The maximum zone-centre phonon frequency without LO shift, minimum optical phonon frequency and effective hole mass of crystals that contain lithium

The 8 crystals that contain lithium in the table below were calculated with PBEsol in SIESTA 5.4.2, and for each we give the maximum zone-centre phonon frequency without LO shift, minimum optical phonon frequency and effective hole mass.

| crystal | max. phonon at Γ, no LO shift (cm⁻¹) | min. optical phonon at Γ (cm⁻¹) | hole mass (mₑ) |
|---|---|---|---|
| CsLi2Sb (Heusler) | 208 | 68 | 0.209 |
| K2LiAs (P6_3/mmc) | 279 | 55 | 0.813 |
| NaLi2As (Heusler) | 359 | 165 | 0.268 |
| Li4InAg3S4 (P-43m) | 362 | 40 | 1.260 |
| Li4AgCl5 (I4/mmm) | 365 | 32 | 0.564 |
| LiInO2 (Cmmm) | 563 | 55 | 0.971 |
| Li2MgTa2O7 (I4/mmm) | 863 | -177 | 1.814 |
| LiBS2 (R3m) | 944 | 128 | 0.771 |

The effective hole mass ranges from 0.209 mₑ for CsLi2Sb to 1.814 mₑ for Li2MgTa2O7. Crystals with a higher minimum optical phonon frequency tend to have a smaller effective hole mass, though not necessarily without exceptions. One departure concerns LiInO2 and Li4AgCl5. With 55 cm⁻¹, LiInO2 has a higher minimum optical phonon frequency than Li4AgCl5 with 32 cm⁻¹, but its effective hole mass is larger: 0.971 mₑ compared with 0.564 mₑ.

Negative entries in the phonon table denote imaginary frequencies, which indicate that the structure is not stable in this form.